# Table of gap between filled and empty levels and maximum atomic spin moment for chromium-doped crystals

For 12 chromium-doped crystals, the gap between filled and empty levels and maximum atomic spin moment were calculated with r2SCAN, using VASP, and are collected in the following table.

| crystal | crystal structure | defect | gap between filled and empty levels (eV) | max. spin moment of an atom (μB) |
|---|---|---|---|---|
| Al2SiO5 | Pnma | Cr-doped, cell of 32 atoms | 1.97 | 1.8 |
| SiC | P6_3mc | Cr-doped, cell of 48 atoms | 1.37 | 2.1 |
| SnO2 | P4_2/mnm | Cr-doped, cell of 24 atoms | 0.50 | 2.1 |
| Ge3Sn3N8 | R-3m | Cr-doped, cell of 28 atoms | 0.37 | 2.0 |
| CuSbS2 | Pnma | Cr-doped, cell of 32 atoms | 0.29 | 4.0 |
| CaV2O5 | Pmmn | Cr-doped, cell of 32 atoms | 0.18 | 2.0 |
| Cu2O | Pn-3m | Cr-doped, cell of 24 atoms | 0.14 | 4.0 |
| ZnS | P6_3mc | Cr-doped, cell of 36 atoms | 0.00 | 3.7 |
| Cu2ZnSnS4 | I-4 | Cr-doped, cell of 32 atoms | 0.00 | 3.7 |
| MnSnO3 | R-3 | Cr-doped, cell of 40 atoms | 0.00 | 4.5 |
| GaN | zinc blende | Cr-doped, cell of 54 atoms | 0.00 | 2.8 |
| MnFe2O4 | I4_1/amd | Cr-doped, cell of 28 atoms | 0.00 | 4.2 |

The maximum atomic spin moment is largest for Cr-doped MnSnO3 (4.5 μB) and smallest for Cr-doped Al2SiO5 (1.8 μB). The maximum atomic spin moment and the gap between filled and empty levels broadly run in opposite directions: the crystals with a larger maximum atomic spin moment mostly have a smaller gap between filled and empty levels.

This does not hold for Cr-doped CuSbS2 and Cr-doped GaN. The maximum atomic spin moment of Cr-doped CuSbS2 is larger (4.0 μB against 2.8 μB), but its gap between filled and empty levels is larger, at 0.29 eV against 0.00 eV. Likewise, Cr-doped SiC does not follow the tendency when set beside Cr-doped Ge3Sn3N8. At 2.1 μB, its maximum atomic spin moment is larger than the 2.0 μB of Cr-doped Ge3Sn3N8, while its gap between filled and empty levels (1.37 eV) is larger than that of Cr-doped Ge3Sn3N8 (0.37 eV).